Crystals that contain cadmium: elastic constant C12, effective hole mass and mean nearest-neighbour distance

Using PBEsol as implemented in VASP, the elastic constant C12, effective hole mass and mean nearest-neighbour distance of 12 crystals that contain cadmium were calculated. The results are shown below.

| crystal | structure | C12 (GPa) | hole mass (mₑ) | mean nearest-neighbour distance (Å) |
|---|---|---|---|---|
| AlCd2CuTe4 | I-42m | 40.0 | 0.18 | 2.64 |
| Cd4Te3Se | P-4m2 | 26.9 | 0.14 | 2.75 |
| K3CdH5 | I4/mcm | 8.2 | 2.04 | 2.23 |
| CdGeO3 | R-3c | 157.1 | 1.91 | 1.97 |
| Mg3CdTe4 | P-43m | 32.7 | 0.34 | 2.79 |
| Al2CdTe4 | P-42m | 34.8 | 0.58 | 2.67 |
| MgZnCd2O4 | P-4m2 | 71.0 | 0.29 | 2.04 |
| Al2CdS4 | spinel | 75.4 | 0.65 | 2.43 |
| ZnCdGe2O6 | R3 | 146.6 | 1.85 | 1.93 |
| Mg6CdO7 | I4/mmm | 71.5 | 0.61 | 2.09 |
| MgCd4Se5 | I-4m2 | 32.4 | 0.22 | 2.62 |
| Cs2CdPbI6 | Fm-3m | 10.8 | 0.47 | 3.23 |

The elastic constant C12 ranges from 8.2 GPa for K3CdH5 to 157.1 GPa for CdGeO3. The mean nearest-neighbour distance and the elastic constant C12 tend to move in opposite directions: a larger mean nearest-neighbour distance usually comes with a lower elastic constant C12. For Mg3CdTe4 (mean nearest-neighbour distance 2.79 Å, elastic constant C12 32.7 GPa) and K3CdH5 (mean nearest-neighbour distance 2.23 Å, elastic constant C12 8.2 GPa), the tendency fails: the larger mean nearest-neighbour distance belongs to Mg3CdTe4, yet its elastic constant C12 is higher.